### The Young's modulus, bulk modulus and volume per atom of crystals that contain platinum

We calculated the Young's modulus, bulk modulus and volume per atom of 9 crystals that contain platinum with LDA in SIESTA 5.4.2. The table reports the results. The mean atomic mass is not a result of the calculations. It follows directly from the formula.

```
crystal             mean atomic mass (u)  Young's modulus (GPa)  bulk modulus (GPa)  volume per atom (Å³)
HfPtS4 (P2/m)                         84                   75.0               49.39                  18.9
LiGa2Pt (Heusler)                     85                   92.8              124.53                  13.8
PtS2 (Pa-3)                           86                  127.2              160.75                  16.3
Ni3Pt (Cu3Au type)                    93                  287.8              266.70                  11.3
CoPtGe2 (P2_1)                       100                   86.7              150.89                  14.1
NiPtMo (Imm2)                        117                  346.2              307.53                  13.2
In4Pt (Im-3m)                        131                   79.2               77.94                  24.1
PtMoTe4 (P-6m2)                      134                   74.5               50.71                  24.5
PtTeSe (P3m1)                        134                   95.6               79.32                  21.7
```

Of all crystals in the table, NiPtMo has the highest Young's modulus, at 346.2 GPa. The lowest Young's modulus belongs to PtMoTe4, at 74.5 GPa. On the whole, the crystals with the higher Young's modulus are also those with the higher bulk modulus. PtTeSe and CoPtGe2 form an exception. The Young's modulus of PtTeSe (95.6 GPa) is higher than that of CoPtGe2 (86.7 GPa). Even so, the bulk modulus of PtTeSe (79.32 GPa) is lower than that of CoPtGe2 (150.89 GPa).

The volumes from LDA usually fall slightly below the measured values. This makes the calculated densities slightly too high.